### Computed mean nearest-neighbour distance and minimum optical phonon frequency for a set of crystals of space group P6_222

Using UPET with PET-OMAD-S, I calculated the mean nearest-neighbour distance and minimum optical phonon frequency of 12 crystals of space group P6_222, and these are the values. The mean atomic mass requires no calculation beyond the formula itself.

```
crystal  mean atomic mass (u)  mean nearest-neighbour distance (Å)  min. optical phonon at Γ (cm⁻¹)
ZnS                     48.72                                2.355                               60
CrSi2                   36.06                                2.454                              192
VSi2                    35.70                                2.472                              165
ZnSe                    72.18                                2.476                               46
SrPt2Si                126.47                                2.548                               38
MoSi2                   50.71                                2.551                              184
WSi2                    80.00                                2.563                              140
TaSi2                   79.04                                2.565                              116
NbSi2                   49.69                                2.571                              149
ZnTe                    96.49                                2.665                               47
CdTe                   120.00                                2.838                               19
MoPb2                  170.12                                2.944                               40
```

Crystals with a higher minimum optical phonon frequency mostly have a lower mean atomic mass. Compared with ZnS, MoSi2 has a higher minimum optical phonon frequency (184 cm⁻¹ against 60 cm⁻¹) and still a mean atomic mass that is higher (50.71 u against 48.72 u). Of all entries, CrSi2 shows the highest minimum optical phonon frequency, at 192 cm⁻¹, while the lowest minimum optical phonon frequency belongs to CdTe, at 19 cm⁻¹.